# Sulfur vacancies: outward shift of the neighbours, gap between filled and empty levels and defect formation energy

The table below lists the outward shift of the neighbours, gap between filled and empty levels and defect formation energy of 14 sulfur vacancies, all calculated with rev-vdW-DF2 in VASP.

```
crystal    crystal structure                                                                               defect  mean outward shift of neighbours (Å)  gap between filled and empty levels (eV)  defect formation energy (eV)
Mo4Se5S3                P3m1                                            S vacancy (site 3 of 3), cell of 35 atoms                                  0.02                                      0.00                          3.42
ZrSnSeS3                P3m1                                            S vacancy (site 2 of 3), cell of 23 atoms                                  0.02                                      0.46                          1.64
Mo2Te3S                 P3m1                                                          S vacancy, cell of 23 atoms                                  0.02                                      0.00                          3.65
Sn4SeS7                   Cm                                            S vacancy (site 3 of 7), cell of 23 atoms                                  0.01                                      0.44                          1.63
WMoTe2S2                P3m1                                           S vacancy (next to 3 Mo), cell of 23 atoms                                 −0.02                                      0.00                          3.63
Mo2Se3S                 P3m1                                                          S vacancy, cell of 23 atoms                                 −0.02                                      0.09                          3.52
W3MoSe5S3               P3m1                                            S vacancy (site 3 of 3), cell of 35 atoms                                 −0.02                                      0.04                          3.67
MoS2                P6_3/mmc                                                          S vacancy, cell of 23 atoms                                 −0.03                                      0.26                          3.25
ZnIn2S4               P6_3mc                                  S vacancy (next to 3 In and 1 Zn), cell of 41 atoms                                 −0.05                                      0.35                          1.80
W2SeS3                  P3m1                                            S vacancy (site 2 of 3), cell of 23 atoms                                 −0.05                                      0.60                          3.46
Ga4SeS3                 P3m1  S vacancy (site 2 of 3), −0.8% biaxial strain in the (0001) plane, cell of 31 atoms                                 −0.16                                      0.48                          3.04
Ga2SeS                   R3m                                                          S vacancy, cell of 27 atoms                                 −0.22                                      0.62                          3.16
MnPS3                   C2/m                                            S vacancy (site 1 of 2), cell of 29 atoms                                 −0.27                                      0.76                          1.24
Hg2SO4                  P2/c                                                          S vacancy, cell of 27 atoms                                 −0.64                                      0.52                          7.97
```

The 6 crystals that contain molybdenum have a mean outward shift of the neighbours of −0.01 Å, the others one of −0.17 Å. Outward shift of the neighbours and gap between filled and empty levels tend to move in opposite directions here. The crystals with a larger outward shift of the neighbours mostly show a smaller gap between filled and empty levels.

The S vacancy in ZrSnSeS3 and the S vacancy in WMoTe2S2 go against this. The S vacancy in ZrSnSeS3 has the larger outward shift of the neighbours of the two (0.02 Å against −0.02 Å), yet its gap between filled and empty levels is larger: 0.46 eV against 0.00 eV. The same thing happens with the S vacancy in Sn4SeS7 and the S vacancy in Mo2Se3S. With 0.01 Å, the S vacancy in Sn4SeS7 has the larger outward shift of the neighbours (against −0.02 Å for the S vacancy in Mo2Se3S), but its gap between filled and empty levels is larger: 0.44 eV against 0.09 eV.

All defects here are neutral. Their energies are for atoms exchanged with the pure elements.